## Heat capacity at 300 K, maximum zone-centre phonon frequency without LO shift, density and elastic constant C44 for a set of crystals of two elements

Calculations with UPET 0.3.1 at the PET-OMAD-S level furnish the heat capacity at 300 K, maximum zone-centre phonon frequency without LO shift, density and elastic constant C44 of the 9 crystals of two elements collected in the following table.

```
crystal,isobaric heat capacity at 300 K (J/(K·mol of atoms)),"max. phonon at Γ, no LO shift (cm⁻¹)",density (g/cm³),C44 (GPa)
LaBi3 (Cu3Au type),26.3,98.49,10.4,16.7
LuZn (CsCl type),24.9,144.41,9.9,50.2
CuBr (wurtzite),24.9,180.89,5.5,8.1
ZnO (rock salt),22.5,248.94,7.0,90.2
Ta3Ga2 (P4/mbm),23.7,304.95,14.0,126.0
Ti3Pt (Pm-3n),23.6,311.69,9.1,75.9
ZrP (rock salt),22.8,328.85,5.7,29.1
BeTe (zinc blende),20.6,468.29,5.1,48.4
PtP2 (Pa-3),21.1,489.07,9.2,77.5
```

- A higher maximum zone-centre phonon frequency without LO shift tends to go with a lower heat capacity at 300 K in this table.
- The tendency does not hold for Ti3Pt and ZnO. Although the maximum zone-centre phonon frequency without LO shift of Ti3Pt is higher (311.69 cm⁻¹ as against 248.94 cm⁻¹), its heat capacity at 300 K of 23.6 J/(K·mol of atoms) is higher than the 22.5 J/(K·mol of atoms) of ZnO.
- Of the crystals in the table, LaBi3 has the highest heat capacity at 300 K, at 26.3 J/(K·mol of atoms), and BeTe the lowest, at 20.6 J/(K·mol of atoms).